## Table of band gaps for crystals that contain calcium

r2SCAN+D4 calculations in the unnamed plane-wave code gave the band gaps listed here for 6 crystals that contain calcium. The mean atomic mass column is derived from the formula, not computed.

| crystal | band gap (eV) | mean atomic mass (u) |
|---|---|---|
| CaCl2 (P4_2/mnm) | 5.92 | 37 |
| RbCaF3 (cubic perovskite) | 7.47 | 37 |
| CaFeSi2O6 (C2/c) | 0.79 | 25 |
| CaC2 (I4/mmm) | 1.62 | 21 |
| CaMoO4 (I4_1/a) | 3.80 | 33 |
| CaBr2 (Pnnm) | 5.14 | 67 |

At 7.47 eV, the band gap of RbCaF3 is the largest in the table. At 0.79 eV, that of CaFeSi2O6 is the smallest. In most cases, a crystal with a higher mean atomic mass also has a larger band gap. CaBr2 goes against this: its mean atomic mass is higher than that of RbCaF3 (67 u against 37 u), yet its band gap is smaller (5.14 eV against 7.47 eV).